Using PySCF, we computed the band gaps of 11 crystals that contain tellurium at the revPBE level. The results are listed in the table. Structural relaxation had been carried out separately with PBEsol before the properties were computed. The mean atomic mass listed in the table is not a calculated quantity but follows directly from the chemical formula.

| crystal | band gap (eV) | mean atomic mass (u) |
|---|---|---|
| BaTe (rock salt) | 1.43 | 132.5 |
| ZnTe (zinc blende) | 1.41 | 96.5 |
| CdTe (zinc blende) | 0.97 | 120.0 |
| PbTe (rock salt) | 0.73 | 167.4 |
| Ba2ZnTeO6 (Fm-3m) | 0.55 | 56.4 |
| Pb2TeS (C2/m) | 0.54 | 143.5 |
| Pb2TeS (R-3m) | 0.52 | 143.5 |
| GePbTeS (Pmm2) | 0.00 | 109.9 |
| SnPbTeS (Pmm2) | 0.00 | 121.4 |
| EuTe (rock salt) | 0.00 | 139.8 |
| NiTe2 (CdI2 type) | 0.00 | 104.6 |

CdTe and SnPbTeS have nearly the same mean atomic mass (120.0 u and 121.4 u) but clearly different values of the band gap (0.97 eV and 0.00 eV). Within this set, the mean atomic mass and the band gap show no clear relation to each other.